The following table gives electron affinity and effective electron mass for 6 single layers that contain arsenic. The values were obtained from PBEsol calculations performed with VASP 6.6.1.

| crystal | electron affinity (eV) | electron mass (mₑ) |
|---|---|---|
| As2Se2S | 3.8 | 0.812 |
| As | 3.9 | 0.380 |
| SbAsTe2S | 4.3 | 0.092 |
| As4SeS5 | 3.8 | 0.800 |
| SbAsO4 | 3.2 | 0.569 |
| As4Se5S | 4.6 | 0.104 |

Electron affinity and effective electron mass broadly run against each other in this set, with a larger electron affinity usually matched by a smaller effective electron mass. The tendency does not hold for As2Se2S and SbAsO4. Although As2Se2S has a larger electron affinity (3.8 eV, against 3.2 eV for SbAsO4), its effective electron mass of 0.812 mₑ is larger than the 0.569 mₑ of SbAsO4. In terms of electron affinity, As4Se5S (4.6 eV) and SbAsO4 (3.2 eV) mark the two ends of the range.